# Table of band gaps for crystals that contain oxygen

Using CP2K with PBEsol, band gaps were calculated for 14 crystals that contain oxygen. The table gives the results. The crystal structures were relaxed beforehand with HSE06. The mean atomic mass is not a calculated result. It follows directly from the formula.

| crystal | mean atomic mass (u) | band gap (eV) |
|---|---|---|
| SrHf2PbO6 (Imm2) | 74.8 | 3.419 |
| CaHf2PbO6 (Imm2) | 70.0 | 3.268 |
| Ba3Zr2PbO9 (P-3m1) | 63.0 | 3.051 |
| SrHfO3 (R-3c) | 62.8 | 4.140 |
| BaSr3O4 (Pm-3m) | 58.0 | 2.380 |
| LaNbO4 (C2/c) | 49.3 | 3.844 |
| SrZnO2 (Pnma) | 46.2 | 2.089 |
| Y2NiO4 (I4/mmm) | 42.9 | 0.354 |
| Rb2KNb3O9 (P3m1) | 42.2 | 2.652 |
| RbK2Nb3O9 (P3m1) | 39.1 | 2.549 |
| Ba2ScAl3O8 (P3) | 37.8 | 3.709 |
| BaCaTi2O6 (Pmm2) | 36.9 | 2.235 |
| Sc6TeO12 (R-3) | 31.0 | 3.627 |
| ZrSiO4 (I4_1/amd) | 30.6 | 4.633 |

Plotted against each other, band gap and mean atomic mass show no clear pattern for these crystals. At 4.633 eV, the band gap of ZrSiO4 is the largest in the set, while Y2NiO4 sits at the bottom with 0.354 eV.